Calculated density, mean nearest-neighbour distance and formation energy of crystals that contain hafnium

Each row gives the calculated density, mean nearest-neighbour distance and formation energy for one of 17 crystals that contain hafnium. The calculations used rev-vdW-DF2, run in VASP.

| crystal | density (g/cm³) | mean nearest-neighbour distance (Å) | formation energy (eV/atom) |
|---|---|---|---|
| HfNb2Te6 (P-31m) | 7.663 | 2.8232 | -0.536 |
| HfTiTe4 (P2/m) | 7.246 | 2.8056 | -0.760 |
| ZrHf2Te2Se4 (P3m1) | 7.110 | 2.7511 | -1.172 |
| Hf2PtTe2Se4 (P3m1) | 8.265 | 2.6958 | -0.835 |
| ZrHf2Te3Se2S (Cm) | 6.910 | 2.6840 | -1.146 |
| HfPd4Te5Se5 (P3m1) | 7.782 | 2.6613 | -0.394 |
| Zr2HfNbSe8 (P2/m) | 6.248 | 2.6547 | -1.209 |
| Hf2W2Te5S3 (Pm) | 8.379 | 2.6517 | -0.584 |
| Hf2TeS3 (P3m1) | 6.829 | 2.6142 | -1.300 |
| Zr3HfSi4 (Pm) | 6.718 | 2.5997 | -0.914 |
| ZrHf2TiSe6S2 (Cm) | 6.101 | 2.5911 | -1.387 |
| HfTiSn2Se3S5 (Pm) | 5.141 | 2.5453 | -0.898 |
| HfWTeS3 (P3m1) | 7.702 | 2.5427 | -0.909 |
| HfPtS4 (P-3m1) | 6.817 | 2.4707 | -1.101 |
| HfPbSeC (P3m1) | 8.789 | 2.3760 | 0.005 |
| HfMoN2 (P-3m1) | 11.557 | 2.2216 | -1.050 |
| Hf3Ta3Ge2C4 (P3m1) | 10.216 | 2.1666 | -0.049 |

At the two ends of the range in mean nearest-neighbour distance stand HfNb2Te6, with 2.8232 Å, and Hf3Ta3Ge2C4, with 2.1666 Å. The data give no clear trend of mean nearest-neighbour distance with density.